This table covers 7 crystals of space group I-4m2 that contain tellurium. Their maximum zone-centre phonon frequency without LO shift and band gap were calculated with PBEsol using SIESTA.

```json
[
  {"crystal": "TlAuTe2", "max. phonon at Γ, no LO shift (cm⁻¹)": 144, "band gap (eV)": 0.000},
  {"crystal": "InGeBiTe4", "max. phonon at Γ, no LO shift (cm⁻¹)": 121, "band gap (eV)": 0.000},
  {"crystal": "Mg3Hg2Te5", "max. phonon at Γ, no LO shift (cm⁻¹)": 286, "band gap (eV)": 0.849},
  {"crystal": "GeBiAsTe4", "max. phonon at Γ, no LO shift (cm⁻¹)": 121, "band gap (eV)": 0.000},
  {"crystal": "Mg2Cd3TeS4", "max. phonon at Γ, no LO shift (cm⁻¹)": 362, "band gap (eV)": 0.934},
  {"crystal": "Zn2Cd3TeS4", "max. phonon at Γ, no LO shift (cm⁻¹)": 308, "band gap (eV)": 0.472},
  {"crystal": "GeBi2Te4", "max. phonon at Γ, no LO shift (cm⁻¹)": 110, "band gap (eV)": 0.000}
]
```

Crystals with a higher maximum zone-centre phonon frequency without LO shift tend to have a larger band gap as well. Against the trend, Zn2Cd3TeS4 combines a higher maximum zone-centre phonon frequency without LO shift than Mg3Hg2Te5 (308 cm⁻¹ versus 286 cm⁻¹) with a smaller band gap (0.472 eV versus 0.849 eV). Among the 3 crystals that contain germanium, the maximum zone-centre phonon frequency without LO shift averages 117 cm⁻¹. The remaining crystals average 275 cm⁻¹.